## Crystals that contain chromium: net spin moment per atom, Debye temperature and volume per atom

The table below gives the net spin moment per atom, Debye temperature and volume per atom of 10 crystals that contain chromium, calculated with r2SCAN in the unnamed plane-wave code. Unlike the other values, the mean atomic mass is fixed by the formula and was not calculated.

\begin{tabular}{lrrrrr}
\hline
crystal & structure & net moment per atom (μB) & elastic Debye temperature (K) & volume per atom (Å³) & mean atomic mass (u) \\
\hline
Rb3Cr2Cl9 & P6\_3/mmc & 0.43 & 175.0 & 27.14 & 48.53 \\
CrPt4 & I4/m & 0.57 & 266.4 & 15.02 & 166.46 \\
CrPdPt3 & Cm & 0.60 & 274.5 & 14.95 & 148.73 \\
CrPd3Pt & Cm & 0.67 & 279.3 & 14.87 & 113.27 \\
CrPd4 & I4/m & 0.71 & 282.3 & 14.83 & 95.54 \\
Cr2Pd5Pt & I4/mmm & 0.78 & 320.5 & 14.72 & 103.90 \\
CrReO4 & P-43m & 0.83 & 222.3 & 13.96 & 50.37 \\
V2CrRh5 & Amm2 & 0.32 & 465.5 & 13.44 & 83.55 \\
MgCr2O4 & I4\_1/amd & 0.00 & 633.2 & 10.33 & 27.47 \\
VCrB4 & Pmma & 0.37 & 1090.2 & 7.80 & 24.36 \\
\hline
\end{tabular}

The values of Debye temperature span the interval between Rb3Cr2Cl9, with 175.0 K, and VCrB4, with 1090.2 K. The volumes per atom and Debye temperatures broadly run in opposite directions: crystals with a larger volume per atom mostly show a lower Debye temperature. CrPd3Pt is an exception: its volume per atom is larger than that of CrReO4 (14.87 Å³ against 13.96 Å³), yet its Debye temperature is higher (279.3 K against 222.3 K).